Using UPET, we computed the volume per atom and density of 13 crystals that contain tungsten at the PET-OMAD-S+D3(BJ) level. The results are listed in the table. The mean atomic mass listed in the table is not a calculated quantity but follows directly from the chemical formula.

| crystal | structure | volume per atom (Å³) | mean atomic mass (u) | density (g/cm³) |
|---|---|---|---|---|
| WMo2Si6 | C222 | 12.8 | 60.47 | 7.83 |
| WTeSe | P6_3mc | 20.7 | 130.14 | 10.42 |
| Sr2MgWO6 | I4/m | 12.0 | 47.94 | 6.63 |
| WMo2S6 | Cm | 16.3 | 63.12 | 6.45 |
| W2TeS3 | Pmn2_1 | 18.3 | 98.58 | 8.96 |
| W2SeS3 | P3m1 | 17.1 | 90.47 | 8.80 |
| WMo3Se4S4 | P3m1 | 17.5 | 76.32 | 7.26 |
| W2Mo2TeS7 | P3m1 | 17.2 | 75.97 | 7.35 |
| WTeS | Cm | 20.3 | 114.50 | 9.38 |
| TiWO5 | Pmm2 | 11.7 | 44.53 | 6.34 |
| W4Se7S | Cm | 18.6 | 110.02 | 9.85 |
| Ba2CdWO6 | Fm-3m | 14.2 | 66.69 | 7.81 |
| W2Mo2Se7S | P3m1 | 18.4 | 95.37 | 8.59 |

A larger volume per atom is, for most of the crystals, accompanied by a higher mean atomic mass. For WMo2S6 and Ba2CdWO6 the trend is reversed: WMo2S6 has the larger volume per atom of the two (16.3 Å³ against 14.2 Å³), while its mean atomic mass is lower (63.12 u against 66.69 u).

Not every crystal treated here is necessarily one that can be made, since calculations of this kind do not show this, and some exist only on paper.